The following table reports calculated values of the elastic constant C12, formation energy, elastic constant C13 and elastic constant C33 for 9 crystals of space group P3m1, obtained at the PET-OMAD-S level in UPET.

```json
[
  {"crystal": "Li2Ga2InAs", "C12 (GPa)": 49.4, "formation energy (eV/atom)": -0.2566, "C13 (GPa)": 27.9, "C33 (GPa)": 69.6},
  {"crystal": "Tl2Pt4P3I3", "C12 (GPa)": 37.9, "formation energy (eV/atom)": -0.2636, "C13 (GPa)": 28.4, "C33 (GPa)": 49.9},
  {"crystal": "Ga2AsP", "C12 (GPa)": 51.0, "formation energy (eV/atom)": -0.3440, "C13 (GPa)": 29.6, "C33 (GPa)": 148.6},
  {"crystal": "Ta2VMoC2", "C12 (GPa)": 125.6, "formation energy (eV/atom)": -0.4974, "C13 (GPa)": 147.8, "C33 (GPa)": 413.1},
  {"crystal": "HfTaWC3", "C12 (GPa)": 175.9, "formation energy (eV/atom)": -0.5606, "C13 (GPa)": 213.1, "C33 (GPa)": 464.1},
  {"crystal": "Zn2SeS", "C12 (GPa)": 53.2, "formation energy (eV/atom)": -0.7370, "C13 (GPa)": 39.6, "C33 (GPa)": 132.7},
  {"crystal": "ZnCd2TeS2", "C12 (GPa)": 38.4, "formation energy (eV/atom)": -0.4972, "C13 (GPa)": 37.7, "C33 (GPa)": 101.5},
  {"crystal": "Al4Ga2As3N3", "C12 (GPa)": 76.3, "formation energy (eV/atom)": -0.4037, "C13 (GPa)": 71.4, "C33 (GPa)": 203.1},
  {"crystal": "Al2GaP3", "C12 (GPa)": 52.9, "formation energy (eV/atom)": -0.5117, "C13 (GPa)": 43.4, "C33 (GPa)": 156.8}
]
```

The data suggest that the formation energy is generally lower in crystals whose elastic constant C13 is higher. One pair that goes against it is Ta2VMoC2 and Zn2SeS. Although Ta2VMoC2 has the higher elastic constant C13, 147.8 GPa compared with 39.6 GPa, its formation energy of −0.4974 eV/atom is higher than the −0.7370 eV/atom of Zn2SeS. The 3 crystals that contain arsenic have a mean formation energy of −0.3348 eV/atom, compared with −0.5112 eV/atom for the remainder.